The maximum shift of a host atom and outward shift of the neighbours of indium vacancies

In this section we look at 13 indium vacancies, whose maximum shift of a host atom and outward shift of the neighbours were calculated with PBE in the unnamed code and are given in the table below.

```
crystal       crystal structure                                                                  defect  max. shift of a host atom (Å)  mean outward shift of neighbours (Å)
InAg3                Cu3Au type                                            In vacancy, cell of 31 atoms                           0.05                                 -0.05
InPt5Pb                  P4/mmm                                            In vacancy, cell of 27 atoms                           0.11                                 -0.10
Y3InN4                     R-3m  In vacancy, +1.2% biaxial strain in the (0001) plane, cell of 31 atoms                           0.13                                  0.13
In                         R-3m                                            In vacancy, cell of 26 atoms                           0.14                                 -0.07
Ta6In5                 P6_3/mmc                    In vacancy (next to 2 In and 6 Ta), cell of 43 atoms                           0.16                                 -0.04
InCuSe2                   I-42d                                            In vacancy, cell of 31 atoms                           0.17                                 -0.14
InAs                zinc blende                                            In vacancy, cell of 31 atoms                           0.30                                 -0.30
Al3GaIn4Se12                 R3                              In vacancy (site 1 of 4), cell of 39 atoms                           0.35                                 -0.12
In4As3P                    Cmm2                              In vacancy (site 4 of 4), cell of 31 atoms                           0.37                                 -0.28
AlIn2AsP2                  P3m1                     In vacancy (next to 1 As and 3 P), cell of 23 atoms                           0.39                                 -0.26
Ga4In3Sb4As3                R3m                             In vacancy (next to 4 As), cell of 41 atoms                           0.41                                 -0.30
InSb                   wurtzite                                            In vacancy, cell of 35 atoms                           0.46                                 -0.35
GaInS3                      R3c                                            In vacancy, cell of 29 atoms                           0.79                                 -0.08
```

In the table, the In vacancy in GaInS3 has the largest maximum shift of a host atom and the In vacancy in InAg3 the smallest, with values of 0.79 Å and 0.05 Å respectively. The table suggests that the outward shift of the neighbours generally runs against the maximum shift of a host atom: crystals whose maximum shift of a host atom is larger mostly have an outward shift of the neighbours that is smaller. The tendency does not hold for the In vacancy in GaInS3 and the In vacancy in InAs. With a larger maximum shift of a host atom (0.79 Å against 0.30 Å), the In vacancy in GaInS3 still has a larger outward shift of the neighbours (-0.08 Å against -0.30 Å). Averaging over the 3 crystals that contain gallium, we obtain a maximum shift of a host atom of 0.52 Å, whereas the rest of the table gives 0.23 Å.